PET-OMat-S calculations in UPET gave the maximum shift of a host atom and defect formation energy listed here for 11 point defects in crystals that contain tin.

| crystal | crystal structure | defect | max. shift of a host atom (Å) | defect formation energy (eV) |
|---|---|---|---|---|
| MgCu4Sn | F-43m | N interstitial, cell of 25 atoms | 0.4 | 1.95 |
| Ge3Sn | P3m1 | Ge-on-Sn antisite (site 2 of 2), cell of 32 atoms | 0.1 | -0.14 |
| Si5Ge4Sn3C4 | P3m1 | Ge vacancy (site 4 of 4), cell of 47 atoms | 0.5 | -1.49 |
| Sn3PbSe4 | Pm-3m | Pb-on-Se antisite (next to 6 Sn), cell of 32 atoms | 0.1 | 1.98 |
| Si4Ge3Sn | Cm | Ge-on-Sn antisite, cell of 32 atoms | 0.1 | -0.37 |
| Nb6SnPb | Pm-3 | Pb-on-Nb antisite, cell of 32 atoms | 0.1 | 1.37 |
| PtSn2 | fluorite | Sn vacancy, cell of 23 atoms | 0.2 | 0.73 |
| SnS2 | – | S-on-Sn antisite, sheet, cell of 36 atoms | 0.1 | 3.62 |
| SnC | R3m | Sn vacancy (site 2 of 4), cell of 31 atoms | 0.3 | 3.94 |
| SiSn | zinc blende | Sn interstitial, cell of 33 atoms | 1.8 | 3.05 |
| La2Ni2Sn | P4/mbm | La vacancy, cell of 29 atoms | 0.2 | 3.13 |

There is no clear link between maximum shift of a host atom and defect formation energy here. The Sn vacancy in SnC has the highest defect formation energy in the table, 3.94 eV, and the Ge vacancy in Si5Ge4Sn3C4 the lowest defect formation energy, -1.49 eV. The defect formation energy averages -0.67 eV among the 3 crystals that contain germanium and 2.47 eV among the rest.